The table lists the maximum gap near the Fermi level, maximum atomic spin moment and substitution energy of 10 silver-doped crystals, as calculated with r2SCAN in VASP 6.6.1.

```
crystal    crystal structure                      defect  max. gap near the Fermi level (eV)  max. spin moment of an atom (μB)  substitution energy (eV)
CaMgF4                P4/mmm  Ag-doped, cell of 24 atoms                                 5.3                             0.596                       9.4
Ca2Br3Cl                  Pm  Ag-doped, cell of 24 atoms                                 4.2                             0.323                       6.5
MgO                rock salt  Ag-doped, cell of 32 atoms                                 3.6                             0.434                       7.2
Zn2SiSnO6                 R3  Ag-doped, cell of 40 atoms                                 2.0                             0.425                       4.0
MgTa2O6             P4_2/mnm  Ag-doped, cell of 36 atoms                                 1.9                             0.508                       7.0
Ge2SnO6                   C2  Ag-doped, cell of 36 atoms                                 1.6                             0.328                       7.7
ZnGeN2                Pna2_1  Ag-doped, cell of 32 atoms                                 1.6                             0.267                       3.8
Mg3Zn5O8                  Cm  Ag-doped, cell of 32 atoms                                 1.4                             0.312                       4.2
ZnMoO4                  P2/c  Ag-doped, cell of 24 atoms                                 1.2                             0.468                       3.7
MgZn2CdO4               Amm2  Ag-doped, cell of 32 atoms                                 0.6                             0.321                       2.7
```

Of the listed crystals, Ag-doped CaMgF4 has the highest substitution energy, at 9.4 eV, and Ag-doped MgZn2CdO4 the lowest, at 2.7 eV. Crystals with a larger maximum gap near the Fermi level mostly have a higher substitution energy as well. An exception is seen for Ag-doped Ca2Br3Cl and Ag-doped Ge2SnO6: Ag-doped Ca2Br3Cl has the larger maximum gap near the Fermi level of the two (4.2 eV against 1.6 eV), yet its substitution energy is lower (6.5 eV against 7.7 eV).

Neutral defects are assumed throughout, with energies for atoms exchanged with the pure elements.